Below you find the mean nearest-neighbour distance and surface energy for 7 films that contain nickel. The numbers are calculated values. We used PET-OMat-S in UPET.

| crystal | crystal structure | film | mean nearest-neighbour distance (Å) | surface energy (J/m²) |
|---|---|---|---|---|
| Hf2NiPtSn2(11-20) | R3m | 6.6 Å | 2.617 | 1.7 |
| Cd2Ni3Sn2(110) | C2/m | 7.7 Å | 2.554 | 1.0 |
| Al2NiAgRu(110) | I4mm | 8.4 Å | 2.510 | 1.6 |
| FeNi3(100) | Pmmn | 8.0 Å | 2.461 | 2.1 |
| AlNi(001) | Pmmn | 10.2 Å | 2.433 | 1.2 |
| NiGe(010) | Pmmn | 5.0 Å | 2.384 | 1.1 |
| NiPdSi2(010) | Pmc2_1 | 5.9 Å | 2.346 | 1.5 |

FeNi3(100) has the highest surface energy in the table, at 2.1 J/m². Cd2Ni3Sn2(110) has the lowest surface energy, at 1.0 J/m². There is no clear link between the surface energy and the mean nearest-neighbour distance here.